# Calculated values of density, formation energy, minimum direct gap and mean nearest-neighbour distance for crystals of space group R3m that contain sulfur

Calculations with LDA in VASP 6.6.1 supply the density, formation energy, minimum direct gap and mean nearest-neighbour distance of 10 crystals of space group R3m that contain sulfur, and the table collects the results.

| crystal | density (g/cm³) | formation energy (eV/atom) | minimum direct gap (eV) | mean nearest-neighbour distance (Å) |
|---|---|---|---|---|
| In4TeSe2S | 5.7 | -0.4340 | 0.182 | 2.6438 |
| InS | 4.9 | -0.5991 | 0.666 | 2.5011 |
| MgZn3PbS5 | 4.5 | -0.8584 | 1.134 | 2.3648 |
| MgZn4PbS6 | 4.5 | -0.8645 | 1.160 | 2.3515 |
| Al4TeSe2S | 3.6 | -0.6180 | 1.244 | 2.4590 |
| MgZn3CdS5 | 4.0 | -0.9501 | 1.631 | 2.3264 |
| CdPbS2 | 5.6 | -0.4693 | 1.662 | 2.5699 |
| MoSeS | 6.3 | -0.9053 | 1.726 | 2.4267 |
| Mg3CdSe3S | 3.8 | -1.1198 | 2.025 | 2.4897 |
| Mg2SeS | 2.8 | -1.3684 | 2.634 | 2.4561 |

Mg2SeS stands out with a minimum direct gap of 2.634 eV, the largest in the table, while the minimum direct gap of In4TeSe2S, at 0.182 eV, is the smallest. A general trend links the two properties, in that a higher formation energy usually comes with a smaller minimum direct gap. CdPbS2 and MgZn3PbS5 run against this tendency. CdPbS2 has the higher formation energy (-0.4693 eV/atom against -0.8584 eV/atom), while its minimum direct gap of 1.662 eV is larger than the 1.134 eV of MgZn3PbS5. A mean minimum direct gap of 1.717 eV is found for the 5 crystals that contain magnesium, against 1.096 eV for all the rest. It should be kept in mind that such calculations say nothing about whether every one of these crystals can be made. Some of them are known only on paper.